Crystals that contain cobalt: net spin moments per atom

Using vdW-DF-C09 in SIESTA 5.4.2, we calculated the net spin moments per atom of 6 crystals that contain cobalt, and the results are listed below. Structure relaxation was done separately, with r2SCAN, ahead of the calculations reported here. Unlike the other columns, the mean atomic mass comes straight from the formula rather than from the calculations.

```
crystal              net moment per atom (μB)  mean atomic mass (u)
Zn2Co3O8 (P6_3mc)                         0.2                 33.50
ScFeCo (Imma)                             0.9                 53.24
Co2Ni (CdI2 type)                         1.3                 58.85
CoNiRu (C2/m)                             0.6                 72.90
LaFeCo (Imma)                             0.9                 84.56
In3Co3Ni2Pd4 (P3m1)                       0.4                 88.69
```

The table spans net spin moment per atom values from 0.2 μB for Zn2Co3O8 up to 1.3 μB for Co2Ni. There is no obvious link between mean atomic mass and net spin moment per atom among these crystals.